The densities of states near the Fermi level given here for 14 crystals that contain hafnium come from optB88-vdW calculations in CP2K 2026.2. Before these calculations, each structure was relaxed with r2SCAN. Mean atomic masses follow from the formulas, not from the calculations.

| crystal | DOS within 0.2 eV of the Fermi level (states/eV per atom) | mean atomic mass (u) |
|---|---|---|
| ZrHfTiN3 (P3m1) | 0.35 | 59.93 |
| Hf2Ti2CN3 (R-3m) | 0.32 | 63.34 |
| Hf2TiVN4 (P4mm) | 0.52 | 63.98 |
| HfB2 (P6/mmm) | 0.10 | 66.70 |
| Hf2TiNiSi4 (Pm) | 0.57 | 71.98 |
| Zr2Hf2CN3 (P3m1) | 0.26 | 74.18 |
| Zr2Hf2CN3 (R-3m) | 0.29 | 74.18 |
| ZrHfN2 (P-6m2) | 0.27 | 74.43 |
| Hf2Mo2CN3 (R-3m) | 0.45 | 75.36 |
| ZrHf4N5 (Immm) | 0.29 | 87.52 |
| Hf2SiC (Pmmn) | 0.23 | 99.27 |
| Hf3B2 (P4/mbm) | 0.95 | 111.42 |
| Hf3C2 (P6_3/mmc) | 0.27 | 111.90 |
| Hf3Ga2 (P4/mbm) | 1.04 | 134.98 |

Across these crystals, density of states near the Fermi level and mean atomic mass vary without a clear connection. Hf3Ga2 has the highest density of states near the Fermi level in the table (1.04 states/eV per atom), HfB2 the lowest density of states near the Fermi level (0.10 states/eV per atom).